## Calculated ionisation energy and minimum direct gap of films that contain oxygen

The 15 films that contain oxygen in the table were treated with revPBE in GPAW, and their ionisation energy and minimum direct gap are given as calculated. Structural relaxation preceded these calculations and used PBEsol.

```
crystal          crystal structure    film  ionisation energy (eV)  minimum direct gap (eV)
SiO2(0001)                  P3_221   5.5 Å                   8.117                    3.764
ZrHfO4(010)                   Pmmn   3.6 Å                   5.922                    3.760
HfO2(010)                   Pca2_1  10.0 Å                   7.024                    3.678
ZrTiO4(100)                   C2/m   6.1 Å                   7.492                    3.601
ZrO2(110)                 I4_1/amd   8.5 Å                   6.232                    3.448
SiGeN2O(001)                  P2_1  19.3 Å                   6.186                    3.109
Ga2O3(0001)                   R-3c   9.0 Å                   6.805                    3.062
Ba2SnO4(001)                I4/mmm  19.9 Å                   3.586                    2.522
Li3Al2GaO6(100)               C2/m   8.7 Å                   4.871                    2.511
MgZnO2(11-20)                 P3m1   8.2 Å                   5.618                    2.208
TiO2(100)                 P4_2/mnm  11.5 Å                   7.474                    2.026
ZrSO(001)                    P2_13  11.4 Å                   4.614                    1.997
YCuO2(11-20)                  R-3m   5.3 Å                   3.278                    1.916
GaCuSO(11-20)                 P3m1   3.5 Å                   5.320                    1.867
Cu2O(111)                    Pn-3m   9.8 Å                   4.598                    0.577
```

No crystal in the table exceeds SiO2(0001) in minimum direct gap, at 3.764 eV, and none falls below Cu2O(111), at 0.577 eV. Crystals with a larger minimum direct gap tend to have a higher ionisation energy as well. One departure from this trend concerns ZrHfO4(010) and TiO2(100). Although the minimum direct gap of ZrHfO4(010) is larger (3.760 eV versus 2.026 eV), its ionisation energy is lower (5.922 eV versus 7.474 eV). With a minimum direct gap of 2.026 eV, TiO2(100) nearly matches ZrSO(001) at 1.997 eV, yet the ionisation energy differs markedly, 7.474 eV against 4.614 eV.